What follows are calculated maximum shift of a host atom, defect formation energy and outward shift of the neighbours for 11 tantalum vacancies in crystals that contain nitrogen. I did the calculations in MACE at the MACE-MPA-0 level.

| crystal | crystal structure | defect | max. shift of a host atom (Å) | defect formation energy (eV) | mean outward shift of neighbours (Å) |
|---|---|---|---|---|---|
| TaNbN2 | Cm | Ta vacancy (3-fold site), cell of 23 atoms | 0.2 | 2.0 | 0.113 |
| TaNb3N4 | C2 | Ta vacancy, cell of 31 atoms | 0.1 | 2.3 | 0.104 |
| HfTaCN | Cm | Ta vacancy (site 2 of 3), cell of 23 atoms | 0.1 | 4.2 | 0.086 |
| TaWCN | Pmm2 | Ta vacancy, cell of 31 atoms | 0.2 | 2.4 | 0.059 |
| TaNb2N3 | P-6m2 | Ta vacancy, cell of 23 atoms | 0.1 | 2.4 | 0.058 |
| TaVN2 | P-6m2 | Ta vacancy, cell of 35 atoms | 0.1 | 1.5 | 0.056 |
| Ta6CN2 | P-31m | Ta vacancy, cell of 26 atoms | 0.1 | 3.0 | 0.046 |
| TaN | P-62m | Ta vacancy (3-fold site), cell of 35 atoms | 0.2 | 1.5 | -0.001 |
| TaMoN2 | P-3m1 | Ta vacancy, cell of 35 atoms | 0.1 | 0.9 | -0.016 |
| TaWMoN3 | Pmn2_1 | Ta vacancy, cell of 23 atoms | 0.1 | 1.4 | -0.018 |
| TaW2N3 | P-6m2 | Ta vacancy, cell of 23 atoms | 0.1 | 1.0 | -0.046 |

I see a general trend: a larger outward shift of the neighbours usually comes with a higher defect formation energy. One case that goes against this is the Ta vacancy in TaNbN2 and the Ta vacancy in Ta6CN2: the Ta vacancy in TaNbN2 has the larger outward shift of the neighbours of the two (0.113 Å against 0.046 Å), yet its defect formation energy of 2.0 eV is lower than the 3.0 eV of the Ta vacancy in Ta6CN2.

The Ta vacancy in HfTaCN comes out on top in defect formation energy at 4.2 eV, while the Ta vacancy in TaMoN2 sits at the bottom with 0.9 eV. I averaged the defect formation energy separately: 3.2 eV for the 3 crystals that contain carbon, and 1.6 eV for the rest.

All defects here are neutral. I computed their energies with atoms exchanged with the pure elements.